**Table of formation energies for crystals that contain indium**

For 9 crystals that contain indium, the formation energies given here come from PBEsol calculations run in GPAW. Values of mean atomic mass come from the chemical formula rather than from the calculations.

```
crystal	structure	formation energy (eV/atom)	mean atomic mass (u)
In3NiPd	P3m1	-0.351	102
RbInBrCl	P4mm	-1.298	79
In8AuPd	C222	-0.174	122
InHO2	Pmn2_1	-1.481	37
InAu3Pd4	P-3m1	0.172	141
InAgSn	P3m1	0.025	114
InAgTeSe	Pc	-0.282	107
Al4GaIn5Sb10	Pm	-0.087	98
ZrHf6InN8	Fm-3m	-1.554	87
```

InAu3Pd4 has the highest formation energy in the table (0.172 eV/atom), and ZrHf6InN8 has the lowest formation energy (-1.554 eV/atom). As a rule, though not strictly, mean atomic masses and formation energies rise together in this table. Compare InAgTeSe with Al4GaIn5Sb10: the mean atomic mass is 107 u against 98 u, while the formation energy is -0.282 eV/atom against -0.087 eV/atom, so the formation energy of InAgTeSe is lower despite its higher mean atomic mass. The 3 crystals that contain palladium have a mean formation energy of -0.118 eV/atom, the others one of -0.779 eV/atom.